# Calculated elastic constant C11 and density for crystals of three elements

This brief covers 8 crystals of three elements. The elastic constant C11 and density in the table come from my PBE+D4 calculations in VASP.

```
crystal  structure  C11 (GPa)  density (g/cm³)
Li2MgO2      P-3m1     235.48             2.73
Al2SeS       P-6m2     103.10             3.00
RbLi2Sb    Heusler      59.75             3.69
Al5AuS8      F-43m     124.50             3.85
CsLi2Sb    Heusler      60.55             4.05
Li2CuSb    Heusler      40.33             5.41
GaInSe3        R3m      88.78             5.54
Li2AgSb    Heusler      44.85             5.96
```

The highest elastic constant C11 in the table belongs to Li2MgO2, at 235.48 GPa, and the lowest to Li2CuSb, at 40.33 GPa. Crystals with a higher density mostly have a lower elastic constant C11, though not in every case. I note an exception in GaInSe3 and RbLi2Sb. The density is 5.54 g/cm³ for GaInSe3 and 3.69 g/cm³ for RbLi2Sb, and the elastic constant C11 is 88.78 GPa and 59.75 GPa, so the elastic constant C11 of GaInSe3 is higher. For the 4 entries that contain antimony, the mean elastic constant C11 comes to 51.37 GPa. For the others it is 137.97 GPa.